Crystals of three elements: band gaps

The table lists band gaps for 10 crystals of three elements, calculated with vdW-DF-cx in VASP. Before the calculations, each structure was relaxed with LDA. Mean atomic masses follow from the chemical formulas and are not results of the calculations.

| crystal | structure | band gap (eV) | mean atomic mass (u) |
|---|---|---|---|
| MnNiS2 | R-3m | 0.000 | 44.4 |
| WMoSi4 | Cmmm | 0.000 | 65.4 |
| TiNbCo4 | F-43m | 0.000 | 62.8 |
| CdAuSb | P4/nmm | 0.000 | 143.7 |
| TiNbCu4 | F-43m | 0.000 | 65.8 |
| Na3LiS4 | P-3m1 | 1.348 | 25.5 |
| MgZn2O3 | Cm | 1.606 | 33.8 |
| CaBe3O8 | R-3 | 2.055 | 16.3 |
| Ba3CaO8 | R-3 | 2.634 | 48.3 |
| Sr3CaO8 | R-3 | 3.160 | 35.9 |

Where the mean atomic mass is higher, the band gap is mostly smaller. Against this tendency, Ba3CaO8 has a higher mean atomic mass than Na3LiS4 (48.3 u against 25.5 u) and still a larger band gap (2.634 eV against 1.348 eV). The tendency also fails for Sr3CaO8 and CaBe3O8. With mean atomic mass values of 35.9 u and 16.3 u, Sr3CaO8 has the higher mean atomic mass, yet its band gap, 3.160 eV, is larger than that of CaBe3O8, 2.055 eV.